# Table of density of states near the Fermi level and maximum atomic spin moment for films that contain cobalt

The following table summarises the density of states near the Fermi level and maximum atomic spin moment of 6 films that contain cobalt, each calculated with vdW-DF as implemented in SIESTA. We did not relax the structures again. They had already been relaxed with PBE.

| crystal | crystal structure | film | DOS within 0.2 eV of the Fermi level (states/eV per atom) | max. spin moment of an atom (μB) |
|---|---|---|---|---|
| Ti2Al3Co5Cu5(100) | – | 7 Å, Ti at the surface | 0.8 | 1.207 |
| Al3Co5Cu5Sn2(100) | – | 7 Å, Sn at the surface | 0.9 | 1.302 |
| Al3In2Co5Cu5(100) | – | 7 Å, In at the surface | 0.9 | 1.337 |
| TiCo(110) | CsCl type | 4.2 Å | 0.9 | 0.000 |
| FeCoNi(001) | P2/m | 12.2 Å | 0.9 | 2.825 |
| MnCo3(110) | Pmmm | 6.1 Å | 1.2 | 3.784 |

Looking down the table, one sees that the maximum atomic spin moment mostly follows the density of states near the Fermi level: crystals with a higher density of states near the Fermi level usually have a larger maximum atomic spin moment. A comparison of TiCo(110) with Ti2Al3Co5Cu5(100) runs against this tendency: TiCo(110) has a higher density of states near the Fermi level (0.9 states/eV per atom against 0.8 states/eV per atom), and yet its maximum atomic spin moment, 0.000 μB, is smaller than the 1.207 μB of Ti2Al3Co5Cu5(100). Of all entries, MnCo3(110) shows the largest maximum atomic spin moment, at 3.784 μB, while TiCo(110) shows the smallest maximum atomic spin moment, at 0.000 μB.